**Crystals that contain cobalt compared by density of states near the Fermi level and Fermi velocity**

This brief covers 15 crystals that contain cobalt. For each, it gives density of states near the Fermi level and Fermi velocity. The values come from LDA calculations run in VASP. Structure relaxation used a different method: PBEsol. The results do not establish that every crystal can be made. Some exist only on paper.

```
crystal,structure,DOS within 0.2 eV of the Fermi level (states/eV per atom),mean Fermi velocity (×10⁵ m/s)
CoCu2,I4/mmm,0.883,3.33
CoNiSiGe,Pmmm,0.581,4.64
Co2Rh,Immm,1.846,2.52
NbCoRhRu,Pmmm,0.905,4.01
Al2Co,CdI2 type,0.682,4.13
MnCdCoSi,P4mm,0.404,4.04
AlCoCuW,P4mm,0.574,3.58
CoNi,WC type,1.090,2.98
Al2CoCu,P4/mmm,0.500,4.42
AlCoCu,I4mm,0.497,3.79
Al2CoRu,P4/mmm,0.598,3.77
AlCoCuIr,I-4m2,1.103,2.23
TaCo3,Cu3Au type,1.037,2.53
Mn2CoIr,C2/m,1.579,2.75
ZnCoO2,R-3m,0.663,1.42
```

No crystal here exceeds Co2Rh in density of states near the Fermi level, at 1.846 states/eV per atom. None falls below MnCdCoSi, at 0.404 states/eV per atom. The Fermi velocity and the density of states near the Fermi level tend to move in opposite directions. Crystals with a higher Fermi velocity mostly have a lower density of states near the Fermi level. Compare CoNi with ZnCoO2. The Fermi velocity of CoNi is higher, at 2.98 ×10⁵ m/s against 1.42 ×10⁵ m/s. The density of states near the Fermi level of CoNi is higher, at 1.090 states/eV per atom against 0.663 states/eV per atom. This breaks the trend. By Fermi velocity, Co2Rh and TaCo3 are almost equal, at 2.52 ×10⁵ m/s and 2.53 ×10⁵ m/s. By density of states near the Fermi level, they are not, at 1.846 states/eV per atom and 1.037 states/eV per atom.